Using UPET at the PET-MAD-S 1.6 level, we calculated the volume per atom and density of 13 crystals that contain fluorine. The values are listed below. The mean atomic mass is determined by the formula and does not depend on the calculations.

| crystal | structure | volume per atom (Å³) | density (g/cm³) | mean atomic mass (u) |
|---|---|---|---|---|
| NaLi3F4 | Pm-3m | 9.4 | 2.6 | 15.0 |
| Li2SiF6 | P321 | 9.6 | 3.0 | 17.3 |
| Li3AgAuF5 | Imm2 | 10.7 | 6.6 | 42.1 |
| ZnCd2F6 | Immm | 12.1 | 6.2 | 44.9 |
| CsBe2BO3F2 | R32 | 13.6 | 3.4 | 27.5 |
| LaScF6 | P-3m1 | 14.9 | 4.2 | 37.2 |
| TaO2F | P4_2/mmc | 15.0 | 6.4 | 58.0 |
| CsRbRe2N4F4 | C2 | 18.4 | 5.4 | 60.2 |
| Hg2NF | R3m | 19.3 | 9.3 | 108.5 |
| PbClF | P6_3/mmc | 21.2 | 6.8 | 87.2 |
| TlF | rock salt | 21.5 | 8.6 | 111.7 |
| Ba2HCl2F | P-4m2 | 23.4 | 4.3 | 60.9 |
| Cs2PtCl5F | I4mm | 29.5 | 4.1 | 73.0 |

The volume per atom and the mean atomic mass broadly move together. A crystal with a larger volume per atom will usually have a higher mean atomic mass, though not always. Compare Ba2HCl2F with Hg2NF: Ba2HCl2F has the larger volume per atom (23.4 Å³ against 19.3 Å³) but the lower mean atomic mass (60.9 u against 108.5 u).

A further exception is CsBe2BO3F2 compared with Li3AgAuF5: CsBe2BO3F2 has the larger volume per atom (13.6 Å³ against 10.7 Å³), yet its mean atomic mass is lower (27.5 u against 42.1 u). The volume per atom ranges from 9.4 Å³ for NaLi3F4 to 29.5 Å³ for Cs2PtCl5F. Averaged over the 3 crystals that contain chlorine, the volume per atom is 24.7 Å³. The remaining crystals average 14.4 Å³.